For 10 crystals of three elements I computed the density and density of states near the Fermi level using PBE as implemented in VASP. The values are collected below. The column with mean atomic mass is taken from the formula, not from any calculation.

```
crystal           density (g/cm³)  DOS within 0.2 eV of the Fermi level (states/eV per atom)  mean atomic mass (u)
TiCrC2 (R-3m)                5.58                                                       0.52                  31.0
NbCrC2 (P-6m2)               7.02                                                       0.59                  42.2
V4Si3Ge (Pmmm)               5.59                                                       0.72                  45.1
CaAl2Ge2 (P-3m1)             3.62                                                       0.11                  47.9
Fe3Ni3Si2 (Pmmm)             7.49                                                       0.64                  50.0
AlNiCu3 (R3m)                7.40                                                       0.54                  55.3
GaNi2As (Pmc2_1)             7.86                                                       0.38                  65.5
In5As2N3 (I-4m2)             6.13                                                       0.16                  76.6
MnFePd2 (Pmmm)               9.28                                                       0.82                  80.9
Zr3Hf3N4 (C2/m)             10.06                                                       0.42                  86.5
```

The highest density here belongs to Zr3Hf3N4, at 10.06 g/cm³. At the other end is CaAl2Ge2, with 3.62 g/cm³. On the whole, the mean atomic mass is higher where the density is higher. Fe3Ni3Si2 does not fit this: its density is higher than that of In5As2N3 (7.49 g/cm³ against 6.13 g/cm³), yet its mean atomic mass is lower (50.0 u against 76.6 u). In5As2N3 has the heavier atoms of the two and is still less dense than Fe3Ni3Si2. The reason is that its atoms take up more room: 20.755 Å³ per atom against 11.081 Å³. A further exception appears when I compare NbCrC2 with CaAl2Ge2. NbCrC2 has the higher density of the two, 7.02 g/cm³ against 3.62 g/cm³, yet the mean atomic mass of NbCrC2 is lower, with 42.2 u against 47.9 u for CaAl2Ge2. Although the atoms of CaAl2Ge2 are heavier than those of NbCrC2, CaAl2Ge2 is the less dense crystal. Its volume per atom, 21.925 Å³, is large enough compared with 9.984 Å³ to outweigh the extra mass.